**Results on distance to the site's neighbours and change in volume per atom for vanadium-doped crystals**

This report covers 16 vanadium-doped crystals. Their distance to the site's neighbours and change in volume per atom were obtained from rVV10 calculations carried out in the unnamed plane-wave code and are given in the following table.

| crystal | crystal structure | defect | mean distance to neighbours (Å) | change in volume (%) |
|---|---|---|---|---|
| WMoTe4 | Cm | V-doped, cell of 36 atoms | 2.72 | -0.79 |
| GeSb2Te4 | R3m | V-doped, cell of 28 atoms | 2.87 | -2.06 |
| MoSe2 | P6_3/mmc | V-doped, cell of 24 atoms | 2.52 | -0.59 |
| WMoSe3S | Pmn2_1 | V-doped, cell of 24 atoms | 2.50 | -0.66 |
| W3MoSe8 | Imm2 | V-doped, cell of 24 atoms | 2.53 | -0.47 |
| W2TeSe3 | Imm2 | V-doped, cell of 24 atoms | 2.54 | -0.46 |
| NbS2 | P6_3/mmc | V-doped, cell of 24 atoms | 2.44 | -0.75 |
| InSe | P6_3/mmc | V-doped, cell of 32 atoms | 2.75 | -3.28 |
| WMoTe3S | P3m1 | V-doped, cell of 24 atoms | 2.70 | -0.20 |
| Ta2W2TeS7 | P3m1 | V-doped, cell of 48 atoms | 2.55 | -0.05 |
| WMoTe2S2 | P3m1 | V-doped, cell of 24 atoms | 2.56 | -0.45 |
| ZrPtTeS3 | P3m1 | V-doped, cell of 24 atoms | 2.57 | -0.40 |
| WMo3Te6Se2 | P3m1 | V-doped, cell of 36 atoms | 2.63 | -0.38 |
| WMoO6 | Pm | V-doped, cell of 32 atoms | 1.86 | -0.61 |
| WMo2Te4Se2 | P-6m2 | V-doped, cell of 36 atoms | 2.57 | -0.23 |
| MoS2 | R3m | V-doped, cell of 36 atoms | 2.38 | -0.95 |

Within this set of crystals, the change in volume per atom gives no reliable indication of the distance to the site's neighbours.